Band gaps of crystals of space group Cmmm that contain oxygen

The following table collects calculated band gaps for 7 crystals of space group Cmmm that contain oxygen. We obtain them with revPBE in Quantum ESPRESSO. PBE provides the relaxed crystal structures that these calculations start from. The calculations do not produce the mean atomic mass. It follows from the formula.

| crystal | mean atomic mass (u) | band gap (eV) |
|---|---|---|
| Ba2I2O | 109 | 2.798 |
| Sr2I2O | 89 | 2.676 |
| Ca2I2O | 70 | 1.983 |
| RhIrO4 | 60 | 0.000 |
| ZrHfO4 | 56 | 3.665 |
| SrCu2O3 | 44 | 0.000 |
| La2YAl3O9 | 39 | 3.312 |

The series Ca2I2O 1.983 eV, Sr2I2O 2.676 eV, Ba2I2O 2.798 eV replaces one element by heavier members of its group, and the band gap rises at every step. In this table, the band gap and the mean atomic mass show no clear relation.